**Results for crystals of space group R-3c: net spin moment per atom, volume per atom and lattice parameter c**

The following table gives the net spin moment per atom, volume per atom and lattice parameter c of 11 crystals of space group R-3c, as calculated in VASP with r2SCAN.

```
crystal,net moment per atom (μB),volume per atom (Å³),c (Å)
ScNiO3,0.2,9.672,12.221
NiF3,0.2,10.590,12.900
Fe3C,1.7,10.211,13.098
CoF3,1.0,11.576,13.233
LaCrO3,0.0,11.744,13.282
CrF3,0.8,11.499,13.301
VF3,0.5,12.256,13.527
Cr2O3,0.0,9.682,13.661
V2O3,0.8,10.057,14.039
CrBO3,0.6,8.672,14.281
NiCl3,0.3,19.415,15.689
```

LaCrO3 and CrF3 have nearly the same lattice parameter c (13.282 Å and 13.301 Å), yet their values of net spin moment per atom differ clearly: 0.0 μB and 0.8 μB. There is no clear connection between the lattice parameter c and the net spin moment per atom of these crystals. Splitting the table by whether the crystals contain nickel gives 3 crystals with a mean net spin moment per atom of 0.2 μB, and a mean of 0.7 μB for the rest.